I calculated the effective hole mass and effective electron mass of 8 crystals of three elements with PBEsol in VASP and list the results in the table below.

```
crystal   structure  hole mass (mₑ)  electron mass (mₑ)
GaInN2       Pmc2_1             0.2                0.07
ZnIn2S4       P-42m             0.4                0.18
LiGaS2          R3m             0.7                0.19
NaTaS3          R3c             0.8                0.52
BiBrO          Pnma             1.1                0.58
Mg3CdO4        C2/m             1.2                0.28
PbTe2O6      P2_1/c             2.0                2.76
Mg3Al2O6        R3m             2.8                0.34
```

I observe a tendency for the effective electron mass to increase along with the effective hole mass, with some exceptions. An exception: Mg3CdO4 has a larger effective hole mass than NaTaS3 (1.2 mₑ against 0.8 mₑ), yet its effective electron mass of 0.28 mₑ is smaller than the 0.52 mₑ of NaTaS3. Mg3Al2O6 and BiBrO form a further counterexample. Here Mg3Al2O6 has the larger effective hole mass, 2.8 mₑ compared with 1.1 mₑ for BiBrO, whereas its effective electron mass, 0.34 mₑ, is smaller than the 0.58 mₑ found for BiBrO.